Below are 14 films that contain carbon. For each one, VASP 6.6.1 calculations at the PBE level give the surface energy, mean nearest-neighbour distance and work function shown.

| crystal | crystal structure | film | surface energy (J/m²) | mean nearest-neighbour distance (Å) | work function (eV) |
|---|---|---|---|---|---|
| LiC6(10-10) | P6/mmm | 7.5 Å | 3.64 | 1.49 | 5.525 |
| SiC3(11-20) | R3m | 7.1 Å | 2.05 | 1.59 | 5.015 |
| NbCr3C4(100) | C2/m | 4.8 Å | 2.41 | 1.89 | 3.800 |
| MoSiC2(11-20) | P6_3mc | 7.8 Å | 1.82 | 1.89 | 4.616 |
| ZrCS(010) | C2/m | 7.2 Å | 1.22 | 1.93 | 3.863 |
| CrTeC(100) | Pmn2_1 | 5.1 Å | 0.56 | 1.99 | 4.491 |
| Ti2C(11-20) | R-3m | 6.2 Å | 2.90 | 2.05 | 3.142 |
| Ta3CN2(010) | Ama2 | 13.6 Å | 3.35 | 2.07 | 4.625 |
| Zr3CN2(10-10) | P-3m1 | 5.7 Å | 2.60 | 2.09 | 3.557 |
| NbW3C4(100) | Imm2 | 5.9 Å | 3.30 | 2.09 | 4.338 |
| HfTiC2(11-20) | R-3m | 9.6 Å | 3.45 | 2.12 | 3.574 |
| Zr2CN(010) | C2/m | 6.6 Å | 2.92 | 2.17 | 3.175 |
| ZrHfC2(110) | P4/mmm | 4.7 Å | 1.74 | 2.21 | 3.024 |
| Zr2HfCN2(110) | I4mm | 6.9 Å | 1.44 | 2.23 | 2.704 |

The mean nearest-neighbour distance is largest for Zr2HfCN2(110), at 2.23 Å, and smallest for LiC6(10-10), at 1.49 Å. Sort the table by work function, and the mean nearest-neighbour distance mostly decreases along it. Ta3CN2(010) does not fit this tendency: its work function is larger than that of NbCr3C4(100) (4.625 eV against 3.800 eV), yet its mean nearest-neighbour distance is larger, 2.07 Å against 1.89 Å.